Mean nearest-neighbour distance, electron affinity and surface energy for films with (11-20) faces

The table lists mean nearest-neighbour distance, electron affinity and surface energy for 18 films with (11-20) faces, calculated with PBEsol in VASP 6.6.1.

\begin{tabular}{lrrrrr}
\hline
crystal & crystal structure & film & mean nearest-neighbour distance (Å) & electron affinity (eV) & surface energy (J/m²) \\
\hline
Y2SO2(11-20) & P-3m1 & 7.5 Å & 2.2767 & 2.0 & 1.274 \\
InAs(11-20) & wurtzite & 6.4 Å & 2.6235 & 4.3 & 0.517 \\
AlB2N3(11-20) & P3m1 & 4.1 Å & 1.5398 & 4.3 & 1.911 \\
AlGaIn3P5(11-20) & R3m & 4.0 Å & 2.3743 & 3.7 & 0.598 \\
Ge2TeSe(11-20) & R3m & 8.1 Å & 2.6532 & 4.2 & 0.318 \\
Mg2Zn3Se2S3(11-20) & R3m & 5.9 Å & 2.3442 & 3.4 & 0.491 \\
Cd2AsI(11-20) & R3m & 6.7 Å & 2.6204 & 3.9 & 0.231 \\
CdHgSeS(11-20) & P3m1 & 8.5 Å & 2.5164 & 4.6 & 0.236 \\
BeSiP2(11-20) & R3m & 9.0 Å & 2.1440 & 5.3 & 1.068 \\
InAuTe2(11-20) & P3m1 & 4.5 Å & 2.6701 & 3.9 & 0.169 \\
CdSe(11-20) & wurtzite & 6.5 Å & 2.5893 & 4.1 & 0.326 \\
ZrHgS3(11-20) & R-3c & 13.2 Å & 2.4166 & 5.3 & 0.479 \\
MgZn2S3(11-20) & R3m & 5.8 Å & 2.2880 & 3.3 & 0.538 \\
GaP(11-20) & wurtzite & 3.8 Å & 2.2808 & 3.9 & 0.662 \\
HfSiC2(11-20) & P3m1 & 6.7 Å & 1.9025 & 2.7 & 1.627 \\
CdHgS2(11-20) & R3m & 6.2 Å & 2.4760 & 4.4 & 0.361 \\
Mg3Te2S(11-20) & P3m1 & 4.4 Å & 2.5479 & 3.1 & 0.300 \\
Ge4SnTe4S(11-20) & R3m & 8.4 Å & 2.6934 & 4.1 & 0.323 \\
\hline
\end{tabular}

- Of all entries, Ge4SnTe4S(11-20) has the largest mean nearest-neighbour distance (2.6934 Å) and AlB2N3(11-20) the smallest (1.5398 Å).
- A higher surface energy tends to go with a smaller mean nearest-neighbour distance.
- InAs(11-20) and CdHgSeS(11-20) break the pattern. The surface energy of InAs(11-20) is higher (0.517 J/m² against 0.236 J/m²), but its mean nearest-neighbour distance is larger (2.6235 Å against 2.5164 Å).